This table holds calculated densities of states near the Fermi level for 14 crystals of space group C2/m. The calculations used LDA (VWN) and were run in FLEUR MaX-R8.1. I took the structures from an earlier relaxation with r2SCAN. The mean atomic mass column is derived from the formulas, not from the calculations.

```
crystal     DOS within 0.2 eV of the Fermi level (states/eV per atom)  mean atomic mass (u)
Hf2TaWC4                                                        0.318                 96.23
VW2Si6                                                          0.310                 65.24
TiTa2NbC4                                                       0.333                 68.84
Cd4SeS3                                                         0.112                 78.10
Zr2Ti2NbN5                                                      0.395                 44.11
HfTi3N4                                                         0.415                 47.26
Ta3V2C5                                                         0.483                 70.48
Ta3Nb2C5                                                        0.351                 78.87
Ta3Al2C5                                                        0.186                 65.69
Hf2NbWC4                                                        0.325                 85.22
HfW2Si6                                                         0.223                 79.41
Hf2VWC4                                                         0.374                 79.98
Ti2Ta3C5                                                        0.310                 69.86
Zr3HfN4                                                         0.313                 63.52
```

Knowing the density of states near the Fermi level of a crystal in this set says little about its mean atomic mass. At the top of the density of states near the Fermi level range is Ta3V2C5 with 0.483 states/eV per atom, and at the bottom is Cd4SeS3 with 0.112 states/eV per atom.